**Point defects in crystals that contain aluminium: maximum gap near the Fermi level and defect formation energy**

Calculated with PBE in VASP, the maximum gap near the Fermi level and defect formation energy of 6 point defects in crystals that contain aluminium are listed here.

| crystal | crystal structure | defect | max. gap near the Fermi level (eV) | defect formation energy (eV) |
|---|---|---|---|---|
| Al2SbAs | P-4m2 | As vacancy, cell of 31 atoms | 0.3 | 3.9 |
| Al2GaIn2P5 | Pm | P vacancy (site 8 of 10), cell of 39 atoms | 0.4 | 2.8 |
| AlGaIn2N4 | I-4 | Ga interstitial, cell of 33 atoms | 0.6 | 6.3 |
| Sc3AlInN5 | Imm2 | Sc vacancy (site 1 of 3), cell of 29 atoms | 1.5 | 8.4 |
| Lu4NbAlO10 | Cc | O vacancy (site 4 of 10), cell of 31 atoms | 2.2 | 6.1 |
| Al3InO6 | R3 | In interstitial, cell of 41 atoms | 2.5 | 9.9 |

Crystals with a higher defect formation energy mostly have a larger maximum gap near the Fermi level as well. The As vacancy in Al2SbAs and the P vacancy in Al2GaIn2P5 go against this tendency. The defect formation energy of the As vacancy in Al2SbAs is 3.9 eV and that of the P vacancy in Al2GaIn2P5 is 2.8 eV, but the maximum gap near the Fermi level of the As vacancy in Al2SbAs, 0.3 eV, is smaller than that of the P vacancy in Al2GaIn2P5, 0.4 eV. Maximum gap near the Fermi level ranges from 0.3 eV for the As vacancy in Al2SbAs to 2.5 eV for the In interstitial in Al3InO6. The defects are neutral, and their energies are for atoms exchanged with the pure elements.